The following table reports calculated work function and surface energy for 17 films that contain silicon, obtained with PBEsol in VASP.

| crystal | crystal structure | film | work function (eV) | surface energy (J/m²) |
|---|---|---|---|---|
| NbSi2C3(11-20) | P3m1 | 7.9 Å | 4.228 | 2.17 |
| CoSi2(110) | fluorite | 11.3 Å | 4.941 | 1.97 |
| CoNiSiGe(001) | P2_1/m | 5.9 Å | 4.357 | 1.89 |
| Co3Si2(11-20) | P-6m2 | 5.6 Å | 5.055 | 2.15 |
| TiNiSi2(100) | Pmmn | 3.8 Å | 4.711 | 1.61 |
| VSiC2(11-20) | P3m1 | 7.8 Å | 4.432 | 2.42 |
| Ni2Si(001) | Pnma | 3.5 Å | 4.377 | 2.27 |
| Tl2HgSiTe4(001) | I-42m | 7.0 Å | 5.004 | 0.54 |
| TiSiGe(001) | C2/c | 4.3 Å | 3.957 | 1.79 |
| Pt2Si(101) | I4/mmm | 6.6 Å | 5.056 | 1.49 |
| HfSi(100) | Pnma | 10.2 Å | 2.866 | 2.71 |
| HfSiO(100) | P4/nmm | 8.2 Å | 4.330 | 1.19 |
| FeSi(110) | CsCl type | 9.7 Å | 5.034 | 2.04 |
| NbSiAs(100) | P4/nmm | 5.2 Å | 4.594 | 2.19 |
| TiPtSi2(010) | Pmn2_1 | 11.2 Å | 4.034 | 1.76 |
| Rh3Si2(0001) | P-3m1 | 20.2 Å | 4.797 | 1.93 |
| Si2C3(001) | C2/m | 4.2 Å | 5.080 | 2.14 |

Within this set, the surface energy and the work function show no clear relation to each other. Of all entries, the work function is largest for Si2C3(001), at 5.080 eV, and smallest for HfSi(100), at 2.866 eV.